## Calculated values of change in volume per atom and distance to the site's neighbours for point defects in crystals that contain sodium

For 12 point defects in crystals that contain sodium, the following table gives the change in volume per atom and distance to the site's neighbours. These values come from calculations with MACE-MPA-0, carried out in MACE.

| crystal | crystal structure | defect | change in volume (%) | mean distance to neighbours (Å) |
|---|---|---|---|---|
| Na2NiO2 | Immm | 25% Al, −0.5% biaxial strain in the (100) plane | 0.3 | 1.85 |
| Na2IrO3 | C2/m | 25% Al | -2.7 | 1.98 |
| K3Na3B2S6 | P-1 | Se-doped, cell of 28 atoms | 1.8 | 2.00 |
| NaRhO2 | R-3m | 25% Ni | -1.8 | 2.11 |
| Na3Ag2F5 | Immm | 10% O | -1.2 | 2.36 |
| NaScO2 | R-3m | Pb-doped, cell of 28 atoms | 3.8 | 2.37 |
| Na2SiO3 | Cmc2_1 | 25% Zn | -0.1 | 2.41 |
| Na3N | P6/mmm | 12.5% O | -0.4 | 2.54 |
| NaYF4 | R-3m | 25% O | 0.0 | 2.59 |
| KNaLi2Se2 | P4mm | 6.25% P, +1% biaxial strain in the (001) plane | -0.1 | 2.60 |
| NaCrSe2 | R-3m | 25% Mg | 1.8 | 2.69 |
| KBaNa4 | P-6m2 | 12.5% Hf | -8.9 | 3.57 |

The two ends of the table in change in volume per atom are Pb-doped NaScO2, with 3.8 %, and KBaNa4 with 12.5% Hf, with -8.9 %, the former having the largest change in volume per atom and the latter the smallest change in volume per atom. For this set of crystals, the change in volume per atom and the distance to the site's neighbours vary largely independently of one another.